### Calculated band gaps of crystals of space group P-1

We calculated the band gaps of 6 crystals of space group P-1 with HSEsol, using VASP 6.6.1. The values are collected below. All calculations start from structures relaxed with PBEsol. Unlike the other columns, the mean atomic mass needs no calculation and follows from the formula. Whether all of these crystals can actually be made is not settled by calculations like these. Some exist only on paper.

| crystal | mean atomic mass (u) | band gap (eV) |
|---|---|---|
| ScTaO4 | 48 | 4.9 |
| RbAuI2Br | 123 | 0.6 |
| TiGeSn2O8 | 40 | 3.6 |
| PdPt3Se4S4 | 95 | 1.4 |
| Ti2GeSnO8 | 35 | 3.2 |
| RbAuIBr2 | 114 | 0.5 |

Sorting by band gap roughly reverses the order by mean atomic mass: a larger band gap mostly goes with a lower mean atomic mass. Compare ScTaO4 and Ti2GeSnO8: the band gap of ScTaO4 is larger (4.9 eV against 3.2 eV), while its mean atomic mass of 48 u is higher than the 35 u of Ti2GeSnO8.